Using SevenNet-0 in SevenNet, we calculated the minimum optical phonon frequencies of 13 crystals that contain aluminium, and the results are listed below. The column for mean atomic mass is taken from the formula of each crystal, not from the calculations.

\begin{tabular}{lrrr}
\hline
crystal & structure & min. optical phonon at Γ (cm⁻¹) & mean atomic mass (u) \\
\hline
Ti3TaAl6Ni2 & P2/m & 53.7 & 50.3 \\
Al4Cd & R-3m & 26.4 & 44.1 \\
Sc2AlBiO6 & P-6m2 & -241.0 & 42.2 \\
AlAg & R-3m & 121.7 & 67.4 \\
AlCuAu & half-Heusler & 128.2 & 95.8 \\
Sc2AlInN4 & P4/mmm & -329.2 & 36.0 \\
BaZrAl2O6 & Imm2 & -192.0 & 37.9 \\
SrNbAl2O6 & I-42m & -208.8 & 33.0 \\
Nb2AlC & P6\_3/mmc & 50.9 & 56.2 \\
CaAl2Si2 & P-3m1 & 88.0 & 30.0 \\
AlGaIn2Se6 & R3 & 33.8 & 80.0 \\
TiNbAlMo & F-43m & 91.2 & 65.9 \\
Al2B3P2N3 & Cm & -242.1 & 19.0 \\
\hline
\end{tabular}

The highest minimum optical phonon frequency in the table belongs to AlCuAu (128.2 cm⁻¹). The lowest minimum optical phonon frequency belongs to Sc2AlInN4 (-329.2 cm⁻¹). On the whole, minimum optical phonon frequency and mean atomic mass go together here: where the minimum optical phonon frequency is higher, the mean atomic mass is usually higher too. Counterexample: CaAl2Si2, minimum optical phonon frequency 88.0 cm⁻¹, mean atomic mass 30.0 u, against Al4Cd, minimum optical phonon frequency 26.4 cm⁻¹, mean atomic mass 44.1 u. The minimum optical phonon frequency is higher for CaAl2Si2, the mean atomic mass lower. Ti3TaAl6Ni2 also breaks the pattern relative to AlGaIn2Se6. With 53.7 cm⁻¹, its minimum optical phonon frequency is higher than the 33.8 cm⁻¹ of AlGaIn2Se6, while its mean atomic mass is lower, at 50.3 u compared with 80.0 u. A mean minimum optical phonon frequency of -213.9 cm⁻¹ applies to the 3 crystals that contain oxygen, against 2.3 cm⁻¹ for all other entries. Negative values in the phonon frequency table are imaginary frequencies. Where they appear, the structure is not stable as given.